Results for crystals of two elements: effective hole mass, mean nearest-neighbour distance and maximum zone-centre phonon frequency without LO shift

The table lists effective hole mass, mean nearest-neighbour distance and maximum zone-centre phonon frequency without LO shift for 7 crystals of two elements. I calculated every value with PBE+D3, running CP2K.

```
crystal             hole mass (mₑ)  mean nearest-neighbour distance (Å)  max. phonon at Γ, no LO shift (cm⁻¹)
SnSe2 (CdI2 type)              0.6                               2.7564                                238.11
CdS (wurtzite)                 0.3                               2.5517                                291.39
BAs (zinc blende)              0.2                               2.0765                                693.67
AlAs (zinc blende)             0.2                               2.4690                                351.19
ZnTe (P6_3mc)                  0.2                               2.6531                                209.63
GaSe (P-6m2)                   0.2                               2.4694                                329.26
Li3Bi (Fm-3m)                  0.2                               2.8647                                328.80
```

BAs has the highest maximum zone-centre phonon frequency without LO shift in the table, at 693.67 cm⁻¹, and ZnTe the lowest, at 209.63 cm⁻¹. Crystals with a larger mean nearest-neighbour distance mostly have a lower maximum zone-centre phonon frequency without LO shift, though not in every case. Li3Bi doesn't follow this. Its mean nearest-neighbour distance is larger than that of ZnTe (2.8647 Å against 2.6531 Å), yet its maximum zone-centre phonon frequency without LO shift, 328.80 cm⁻¹, is higher than the 209.63 cm⁻¹ of ZnTe.